### Band gap and effective hole mass of crystals that contain scandium, calculated values

For 9 crystals that contain scandium, the band gap and effective hole mass given below were calculated at the PBE level using FLEUR. Prior to these calculations, all structures were relaxed using r2SCAN. The mean atomic mass requires no calculation beyond the formula and is given for reference.

```
crystal   structure  mean atomic mass (u)  band gap (eV)  hole mass (mₑ)
LaScO3         R-3c                    46           4.07           0.849
LaScO3         P3m1                    46           3.54           2.043
ScInO3          R32                    42           2.94           1.445
ScInN2         P3m1                    47           1.17           0.420
YScIn2N4         Cm                    52           1.17           0.571
ScCdS2Cl       P2/m                    51           1.13           0.536
YScAl2N4       Pmmm                    30           0.77           0.360
ScTlSe2        R-3m                   102           0.59           0.240
YSc2AlN4       Pmm2                    33           0.35           0.305
```

In general, the effective hole mass is larger where the band gap is larger, although the trend is not strict. The tendency does not hold for LaScO3 (R-3c) compared with LaScO3 (P3m1). Although the band gap of LaScO3 (R-3c) is larger, 4.07 eV as opposed to 3.54 eV, its effective hole mass of 0.849 mₑ is smaller than the 2.043 mₑ of LaScO3 (P3m1). Averaged over the 3 crystals that contain oxygen, the effective hole mass is 1.446 mₑ. For the remaining crystals the mean is 0.405 mₑ.